Table of minimum direct gaps for crystals that contain tungsten

Below are 16 crystals that contain tungsten. Their minimum direct gaps come from calculations with r2SCAN in GPAW. The relaxation of the structures was done beforehand, with PBEsol. We did not calculate the mean atomic mass. It comes directly from the formula of each crystal.

```json
[
  {"crystal": "ZnWO4", "structure": "F-43m", "minimum direct gap (eV)": 5.5, "mean atomic mass (u)": 52.2},
  {"crystal": "BaSr2TiWO8", "structure": "R3m", "minimum direct gap (eV)": 3.9, "mean atomic mass (u)": 51.7},
  {"crystal": "TiWO5", "structure": "I4mm", "minimum direct gap (eV)": 1.1, "mean atomic mass (u)": 44.5},
  {"crystal": "WO3", "structure": "P4/nmm", "minimum direct gap (eV)": 0.9, "mean atomic mass (u)": 58.0},
  {"crystal": "WBi2O6", "structure": "Aea2", "minimum direct gap (eV)": 2.1, "mean atomic mass (u)": 77.5},
  {"crystal": "ZrAg2WO6", "structure": "R-3", "minimum direct gap (eV)": 1.8, "mean atomic mass (u)": 58.7},
  {"crystal": "CaWO4", "structure": "I4_1/amd", "minimum direct gap (eV)": 4.8, "mean atomic mass (u)": 48.0},
  {"crystal": "La2WO6", "structure": "Ccce", "minimum direct gap (eV)": 3.5, "mean atomic mass (u)": 62.0},
  {"crystal": "Ba2CaWO6", "structure": "I4/m", "minimum direct gap (eV)": 3.4, "mean atomic mass (u)": 59.5},
  {"crystal": "HfWO5", "structure": "Pmc2_1", "minimum direct gap (eV)": 1.0, "mean atomic mass (u)": 63.2},
  {"crystal": "WO3", "structure": "ReO3 type", "minimum direct gap (eV)": 2.0, "mean atomic mass (u)": 58.0},
  {"crystal": "WSi3O8", "structure": "C2", "minimum direct gap (eV)": 2.0, "mean atomic mass (u)": 33.0},
  {"crystal": "Li2WO4", "structure": "spinel", "minimum direct gap (eV)": 5.1, "mean atomic mass (u)": 37.4},
  {"crystal": "Na2WSnO6", "structure": "R-3", "minimum direct gap (eV)": 3.6, "mean atomic mass (u)": 44.5},
  {"crystal": "TiWO5", "structure": "Pmc2_1", "minimum direct gap (eV)": 1.1, "mean atomic mass (u)": 44.5},
  {"crystal": "HfWO5", "structure": "I4mm", "minimum direct gap (eV)": 1.9, "mean atomic mass (u)": 63.2}
]
```

ZnWO4 has the largest minimum direct gap in the table, at 5.5 eV. WO3 (P4/nmm) has the smallest minimum direct gap, at 0.9 eV. The mean atomic mass does not tell us much about the minimum direct gap in this table. There is no clear pattern. The mean atomic mass of La2WO6 (62.0 u) is close to that of HfWO5 (Pmc2_1) (63.2 u). The minimum direct gap is not close, though. It is 3.5 eV for La2WO6 and 1.0 eV for HfWO5 (Pmc2_1).

Some of these crystals exist only on paper. The calculations do not show whether all of them can be made.